**Table of crystals of space group R3 that contain oxygen with their density, lattice parameter a and band gap**

Here we compare 7 crystals of space group R3 that contain oxygen by their density, lattice parameter a and band gap. All values come from calculations with mBEEF in VASP 6.6.1.

```
crystal	density (g/cm³)	a (Å)	band gap (eV)
La2MgHfO6	7.35	5.70	4.87
Lu2MgHfO6	8.69	5.46	5.53
LiAgIr2O6	9.35	5.25	0.00
NaLiIr2O6	8.29	5.24	0.00
LiAuIr2O6	10.63	5.20	0.00
LiCuIr2O6	9.15	5.08	0.00
MgHfAl2O6	6.08	5.01	6.12
```

The smallest lattice parameter a belongs to MgHfAl2O6 (5.01 Å), the largest lattice parameter a to La2MgHfO6 (5.70 Å). The data give no clear link between the band gap and the lattice parameter a. The mean lattice parameter a is 5.19 Å among the 4 crystals that contain iridium, compared with 5.39 Å among the others.